### Crystals of two elements: volume per atom, maximum atomic spin moment and degree of spin polarisation near the Fermi level

Listed below are 7 crystals of two elements together with their volume per atom, maximum atomic spin moment and degree of spin polarisation near the Fermi level. All values were obtained from PBEsol calculations performed in VASP.

| crystal | structure | volume per atom (Å³) | max. spin moment of an atom (μB) | degree of spin polarisation (%) |
|---|---|---|---|---|
| EuSn3 | Cu3Au type | 25.572 | 6.5 | 29 |
| MnAu3 | Cmmm | 16.468 | 3.9 | 30 |
| Fe2Pd | P6_3/mmc | 12.921 | 2.9 | 76 |
| Fe5Co | Cmmm | 10.953 | 2.5 | 22 |
| Co2Pd | C2/c | 11.933 | 1.8 | 73 |
| CoNi3 | P6_3/mmc | 10.404 | 1.7 | 79 |
| Co5Cu | C2/m | 10.518 | 1.6 | 68 |

Of the crystals listed, EuSn3 has the largest volume per atom (25.572 Å³) and CoNi3 the smallest (10.404 Å³). A larger volume per atom goes, for most of the crystals, with a larger maximum atomic spin moment. Co2Pd and Fe5Co run against the tendency: with a volume per atom of 11.933 Å³ against 10.953 Å³, Co2Pd has the larger volume per atom, whereas its maximum atomic spin moment, 1.8 μB against 2.5 μB, is smaller. For the 4 crystals that contain cobalt, the volume per atom averages 10.952 Å³. The other crystals average 18.320 Å³.